Calculated volume per atom and density of crystals that contain tellurium

The following table collects volume per atom and density for 8 crystals that contain tellurium. These are calculated values, obtained with vdW-DF3-opt2 using Quantum ESPRESSO. The mean atomic mass in the table is not a result of the calculations. It follows directly from the formula.

```
crystal,volume per atom (Å³),density (g/cm³),mean atomic mass (u)
SnTeS (P4_2mc),30.448,5.1,93
Cd4TeSeS2 (I-4),28.569,5.2,90
Te2S (Fmmm),29.877,5.3,96
In2TeSe (Cm),32.883,5.5,109
CdTe (wurtzite),35.343,5.6,120
GeSb2Te4 (R3m),31.559,6.2,118
Hf2TeSe2S (P3m1),25.224,7.4,112
Pb3Te2Se (P-3m1),32.577,8.1,159
```

Of all the crystals listed, Pb3Te2Se has the highest density, at 8.1 g/cm³. The lowest density belongs to SnTeS, at 5.1 g/cm³. Crystals with a higher density tend to have a higher mean atomic mass as well.

An exception is Hf2TeSe2S. Its density (7.4 g/cm³) is higher than that of CdTe (5.6 g/cm³), while its mean atomic mass (112 u) is lower than that of CdTe (120 u). CdTe has heavier atoms than Hf2TeSe2S, yet it is less dense. This follows from the room its atoms occupy, 35.343 Å³ per atom against 25.224 Å³, since density is the mean atomic mass divided by the volume per atom. The mean density is 6.5 g/cm³ for the 4 crystals that contain selenium, and 5.5 g/cm³ for those that do not.